A table of 15 crystals of space group Pmmm that contain germanium is given below, with the Young's modulus and transverse speed of sound of each. These quantities were computed with PET-OMat-S, and UPET 0.3.1 was used for the calculations.

| crystal | Young's modulus (GPa) | transverse speed of sound (km/s) |
|---|---|---|
| Rb2Ge2I3Cl3 | 27.1 | 1.7 |
| V2GePb | 108.4 | 2.1 |
| W2SiGe | 157.9 | 2.1 |
| Ta3Ge5 | 163.3 | 2.4 |
| LiLaGeP2 | 73.4 | 2.4 |
| Ta2SiGe | 190.6 | 2.5 |
| V2GeSn | 132.8 | 2.6 |
| Ta4Si3Ge | 199.4 | 2.6 |
| TiNbGe2 | 132.3 | 2.6 |
| Ti3NbSi2Ge2 | 111.3 | 2.7 |
| Mn3Fe3Ge2 | 229.0 | 3.2 |
| Ti8Si7Ge | 139.4 | 3.4 |
| NbVW2Si4Ge4 | 304.7 | 3.8 |
| WSi2GeO8 | 297.7 | 4.3 |
| HfSi2GeO8 | 315.9 | 4.5 |

It can be seen that Young's modulus and transverse speed of sound mostly rise together: the crystals with a higher Young's modulus usually have a higher transverse speed of sound. The trend does not hold everywhere. Compared with Ti3NbSi2Ge2, Ta3Ge5 has a higher Young's modulus (163.3 GPa against 111.3 GPa), but its transverse speed of sound is lower (2.4 km/s against 2.7 km/s).